Calculated mean nearest-neighbour distance, transverse speed of sound, elastic constant C33 and lattice parameter c for crystals of space group I-42m that contain phosphorus

Here are 6 crystals of space group I-42m that contain phosphorus with their mean nearest-neighbour distance, transverse speed of sound, elastic constant C33 and lattice parameter c. These values come from PBE calculations run in VASP.

```
crystal,mean nearest-neighbour distance (Å),transverse speed of sound (km/s),C33 (GPa),c (Å)
Li3PSe4,2.3676,1.8,30.6,10.57
KAg2PS4,2.3450,1.9,33.2,8.57
KNa2PS4,2.4106,2.2,25.5,8.23
In4As3P,2.6265,2.3,74.4,12.26
KLi2PS4,2.3177,2.8,34.0,8.27
Al4As3P,2.4289,3.5,108.9,11.35
```

As a rough rule, crystals with a higher elastic constant C33 here also tend to have a higher transverse speed of sound, though not in every case. Compare Li3PSe4 with KNa2PS4. Although Li3PSe4 has the higher elastic constant C33, 30.6 GPa against 25.5 GPa, its transverse speed of sound of 1.8 km/s is lower than that of KNa2PS4, 2.2 km/s.